The table lists the Young's modulus and minimum direct gap of 10 crystals of three elements. All values were calculated with PBE+D3(BJ) in VASP.

| crystal | Young's modulus (GPa) | minimum direct gap (eV) |
|---|---|---|
| ScAgI4 (P2/m) | 20.4 | 0.82 |
| Cd2I3Cl (R-3m) | 21.6 | 1.90 |
| LiAsI4 (C2/m) | 26.1 | 1.48 |
| Mg3Te2Se (P3m1) | 34.0 | 1.94 |
| ZnSn3O4 (Amm2) | 51.7 | 1.93 |
| ZnHgS2 (P3m1) | 56.3 | 0.45 |
| Sc2TeSe2 (R3m) | 61.0 | 0.98 |
| Zr2Se3S (P3m1) | 65.4 | 0.89 |
| Hf3SeS5 (P31m) | 67.6 | 1.46 |
| MgSiN2 (R3m) | 212.4 | 1.59 |

- These data show no clear trend of minimum direct gap with Young's modulus.
- Of all entries, Mg3Te2Se shows the largest minimum direct gap (1.94 eV). The smallest minimum direct gap belongs to ZnHgS2 (0.45 eV).
- The 3 crystals that contain sulfur have a mean minimum direct gap of 0.93 eV. The others have a mean of 1.52 eV.